Densities of states near the Fermi level of crystals that contain indium

The table lists the densities of states near the Fermi level of 8 crystals that contain indium, calculated with r2SCAN+rVV10 in VASP. The calculations start from structures already relaxed with PBEsol. The mean atomic mass is not a result of the calculations but follows from the formula.

| crystal | structure | mean atomic mass (u) | DOS within 0.2 eV of the Fermi level (states/eV per atom) |
|---|---|---|---|
| In4Au | C2/m | 131.2 | 0.4 |
| In4SiPb | R3m | 115.8 | 0.4 |
| In2TeC | R3m | 92.3 | 0.0 |
| In2Pd3PCl | R3m | 87.9 | 0.3 |
| Zr2InCo2 | P4/mbm | 83.0 | 0.8 |
| InAgO | Cmme | 79.6 | 0.1 |
| AlIn3SbN3 | Pmm2 | 66.9 | 0.1 |
| In4C3N | Pm-3m | 63.7 | 0.5 |

Sorting by the density of states near the Fermi level leaves the mean atomic mass without any clear pattern. The density of states near the Fermi level peaks at 0.8 states/eV per atom for Zr2InCo2 and bottoms out at 0.0 states/eV per atom for In2TeC.